Using VASP with optB86b-vdW, we obtained the effective hole mass and band gap of 9 crystals of four elements, listed in the table below. Before these calculations, all structures were relaxed with a different method, PBE+D3(BJ). Mean atomic masses are taken from the formulas and do not depend on the calculations.

| crystal | hole mass (mₑ) | mean atomic mass (u) | band gap (eV) |
|---|---|---|---|
| Nb2BiSbCl16 (C2) | 1.932 | 54.2 | 1.52 |
| YBiSe2S (R3m) | 0.843 | 97.6 | 1.18 |
| WMoSeS3 (Pm) | 0.739 | 75.8 | 0.77 |
| WMo2Se3S3 (Cm) | 0.758 | 78.8 | 0.75 |
| WMo3Se2S6 (Pm) | 0.744 | 68.5 | 0.74 |
| Ga3InSe3S (P3m1) | 0.236 | 74.1 | 0.68 |
| NaNbSb2O6 (P4mm) | 1.132 | 45.5 | 0.65 |
| ZrHf3Se2S6 (Pm) | 0.400 | 81.4 | 0.56 |
| BiSbTe2S (R3m) | 0.156 | 123.6 | 0.50 |

The table shows a tendency for the effective hole mass to rise along with the band gap. An exception appears between WMoSeS3 (band gap 0.77 eV, effective hole mass 0.739 mₑ) and NaNbSb2O6 (band gap 0.65 eV, effective hole mass 1.132 mₑ). The band gap is larger for WMoSeS3, but its effective hole mass is smaller. Of all entries, Nb2BiSbCl16 has the largest effective hole mass, 1.932 mₑ, and BiSbTe2S the smallest, 0.156 mₑ.